# Worked example: density of states near the Fermi level and work function of films with (10-10) faces

Here we look at 6 films with (10-10) faces. Their density of states near the Fermi level and work function were calculated with PBEsol, using GPAW, and are collected in the table. The structures were not relaxed with the same method: that step was done earlier with r2SCAN.

| crystal | crystal structure | film | DOS within 0.2 eV of the Fermi level (states/eV per atom) | work function (eV) |
|---|---|---|---|---|
| Zr2TaC3(10-10) | P-3m1 | 8.4 Å | 0.40 | 3.661 |
| ZrTi2N3(10-10) | P-3m1 | 10.6 Å | 0.49 | 3.981 |
| TiMoC2(10-10) | R-3m | 4.4 Å | 0.54 | 4.410 |
| BaAu5(10-10) | P6/mmm | 8.0 Å | 0.60 | 4.378 |
| NbS(10-10) | NiAs type | 14.1 Å | 0.66 | 4.339 |
| NbN(10-10) | NiAs type | 5.1 Å | 0.80 | 3.538 |

For this set, the density of states near the Fermi level and the work function appear to be unrelated. The largest work function in the table is that of TiMoC2(10-10), at 4.410 eV. At the other end stands NbN(10-10), with 3.538 eV.